Density and volume per atom of crystals that contain rhodium from calculation

Covered here: 8 crystals that contain rhodium, each with its density and volume per atom as calculated by PBE in the unnamed code.

```
crystal   structure  density (g/cm³)  volume per atom (Å³)
RhH2         I4/mmm             8.72                  6.66
RhH6          F-43m             3.80                  6.80
Rh2Ru        P6/mmm            11.92                 14.25
Rh3Ir2        P-3m1            16.07                 14.33
RhIr2         P-6m2            18.69                 14.43
Rh3N2         P-3m1             7.31                 15.29
PdRh      rock salt            10.19                 17.06
K3Rh     Cu3Au type             2.46                 37.18
```

Between density and volume per atom, the table shows no evident link. Dividing mean atomic mass by volume per atom gives density. The factor 1.6605 converts u per Å³ into g/cm³. Among all entries, K3Rh shows the largest volume per atom (37.18 Å³) and RhH2 the smallest (6.66 Å³).

PBE usually gives volumes slightly larger than measured, and so densities slightly too low.